## Calculated values of distance to the site's neighbours and change in volume per atom for point defects in crystals that contain gallium

For 16 point defects in crystals that contain gallium, the following table gives the distance to the site's neighbours and change in volume per atom. These values come from calculations with PET-OMAD-S, carried out in UPET.

```
crystal      crystal structure                                              defect  mean distance to neighbours (Å)  change in volume (%)
GaN                     Cmc2_1  6.25% C, +1.2% biaxial strain in the (11-20) plane                            1.939                 0.398
GaP                zinc blende                                            12.5% Se                            2.515                 2.213
Ga                        Cmce                          Sn-doped, cell of 32 atoms                            2.826                 1.853
V3Ga3N8                    P-6                           O-doped, cell of 28 atoms                            1.886                 0.287
GaInSe2                 Pmn2_1                                              25% Pb                            2.896                -1.567
Ga2AsP                      Cm                                            8.33% Sn                            2.547                 2.084
Al3GaS6                     R3                                             16.7% P                            2.474                 1.950
Al2Ga3SbAs4                R3m                                              25% Se                            2.522                 1.583
Ti5Ga4                P6_3/mcm                                              10% Hf                            2.936                 1.915
Ga2CdSe4                    C2     25% Si, +1.5% biaxial strain in the (110) plane                            2.342                -0.508
Ga3AsP2                     Cm                                            5.56% Hg                            2.493                 1.100
Ga5AsP2N2                  R3m                                              20% Mg                            2.021                -0.167
Al2GaN3                   P3m1                                              25% Sc                            2.034                 5.494
Ga2O3                     R-3c                          Sn-doped, cell of 40 atoms                            2.076                 1.907
YTi2Ga4                 I4/mmm                                            6.25% Si                            2.741                -0.456
AlGa3Sb4                 P-43m                          In-doped, cell of 32 atoms                            2.783                 1.126
```

Comparing the change in volume per atom with the distance to the site's neighbours across the table, we find no consistent pattern connecting them. Ti5Ga4 with 10% Hf and Sn-doped Ga2O3 have nearly the same change in volume per atom, 1.915 % and 1.907 %, yet their distance to the site's neighbours differs clearly, at 2.936 Å and 2.076 Å respectively. Of all the crystals in the table, Al2GaN3 with 25% Sc has the largest change in volume per atom, at 5.494 %, whereas GaInSe2 with 25% Pb has the smallest change in volume per atom, at -1.567 %.